# Formation energy and volume per atom in crystals of three elements

What follows is a table of formation energy and volume per atom for 9 crystals of three elements, all of it calculated with PBE in GPAW 26.7.0.

```
crystal,structure,formation energy (eV/atom),volume per atom (Å³)
ScAl3C3,P6_3/mmc,-0.3987,11.8
V6OsGe,Pm-3,-0.3225,13.6
Ta2SiC,Pmm2,-0.1794,14.6
Al2CS,R3m,-0.4692,15.7
Si2GeP4,P2_1/m,0.1298,22.7
Si5Ge6Pb,P3m1,0.1183,23.7
Si2Ge3Sn,Cc,0.0503,24.3
BaCd3Se4,Pm-3m,-0.6996,27.8
MgCdTe2,Cm,-0.6672,35.2
```

I looked for a link between the volume per atom and the formation energy in these crystals and did not find a clear one. Si2GeP4 has the highest formation energy here (0.1298 eV/atom), while BaCd3Se4 sits at the other end with -0.6996 eV/atom. If I separate the 4 crystals that contain silicon from the others, their mean formation energy comes to 0.0297 eV/atom, compared with -0.5114 eV/atom.